**Calculated transverse speed of sound, refractive index and shear modulus of crystals of three elements**

For 10 crystals of three elements we collect here the transverse speed of sound, refractive index and shear modulus, obtained from calculations with PBEsol in VASP.

| crystal | transverse speed of sound (km/s) | long-wavelength refractive index | shear modulus (GPa) |
|---|---|---|---|
| SnSiO4 (Pc) | 2.037 | 1.64 | 14 |
| Cs4I3Br (Im-3m) | 1.322 | 1.85 | 8 |
| AlInO3 (Imma) | 4.087 | 2.11 | 105 |
| Sc2ZnO4 (spinel) | 4.152 | 2.13 | 76 |
| LuScO3 (P-3m1) | 2.371 | 2.19 | 43 |
| Al5GaN6 (Pm) | 5.578 | 2.19 | 117 |
| ScNbO4 (Cmmm) | 4.409 | 2.41 | 92 |
| Al2InN3 (Immm) | 4.943 | 2.54 | 145 |
| TiSi5N8 (F-43m) | 6.629 | 2.57 | 179 |
| Sc2Ti2O7 (Fd-3m) | 4.886 | 2.57 | 101 |

For the 3 crystals that contain nitrogen, the refractive index averages 2.43. The other crystals in the table average 2.13. Crystals with a higher refractive index mostly show a higher transverse speed of sound too, even if a few do not follow this pattern. A counterexample is provided by Sc2Ti2O7 and Al5GaN6. With a refractive index of 2.57, Sc2Ti2O7 lies above Al5GaN6 at 2.19, but its transverse speed of sound, at 4.886 km/s, is lower than the 5.578 km/s found for Al5GaN6.